### Worked example: volume per atom and net spin moment per atom for crystals that contain sulfur

We consider 6 crystals that contain sulfur. For each of them, volume per atom and net spin moment per atom were calculated with AM05, using VASP.

| crystal | volume per atom (Å³) | net moment per atom (μB) |
|---|---|---|
| In2NiS4 (spinel) | 20.030 | 0.20 |
| NaVS2 (P-3m1) | 17.703 | 0.50 |
| LiMn2S4 (spinel) | 16.419 | 0.71 |
| Al2NiS4 (C2/m) | 15.932 | 0.00 |
| CoNiS2 (R-3m) | 14.607 | 0.16 |
| MnS2 (Pnnm) | 13.403 | 0.00 |

The net spin moment per atom and the volume per atom go roughly hand in hand here. A larger net spin moment per atom generally comes with a larger volume per atom. An example against the trend is LiMn2S4 compared with In2NiS4. With 0.71 μB against 0.20 μB, LiMn2S4 has the larger net spin moment per atom. Its volume per atom, however, is smaller: 16.419 Å³ against 20.030 Å³. We now average the net spin moment per atom over two groups. For the 3 crystals that contain nickel, the mean is 0.12 μB. For all others it is 0.40 μB.